Computed bulk modulus and effective hole mass for a set of crystals that contain lithium

The table below collects the bulk modulus and effective hole mass for 8 crystals that contain lithium. Every value comes from an LDA calculation carried out in the unnamed code.

\begin{tabular}{lrrr}
\hline
crystal & structure & bulk modulus (GPa) & hole mass (mₑ) \\
\hline
LiBiSO & P4/nmm & 79.40 & 0.9 \\
Na2Li2TaNb3O12 & R3 & 121.41 & 2.4 \\
Li8SnO6 & P6\_3cm & 81.90 & 1.9 \\
Na2Li2Ta3NbO12 & R3 & 128.46 & 2.4 \\
Li8GeO6 & P6\_3cm & 87.64 & 2.2 \\
Li3PSe4 & I-42m & 32.46 & 0.9 \\
Li3PSe2S2 & Fmm2 & 34.94 & 1.0 \\
Li3PSe3S & Cm & 33.55 & 0.9 \\
\hline
\end{tabular}

The mean effective hole mass is 0.9 mₑ among the 3 crystals that contain sulfur and 2.0 mₑ among the rest. The effective hole masses and bulk moduli in the table broadly rise together, so that a crystal with a larger effective hole mass usually also has a higher bulk modulus. One departure from this trend is Li3PSe2S2: its effective hole mass of 1.0 mₑ is larger than that of LiBiSO (0.9 mₑ), yet its bulk modulus, 34.94 GPa, is lower than the 79.40 GPa of LiBiSO.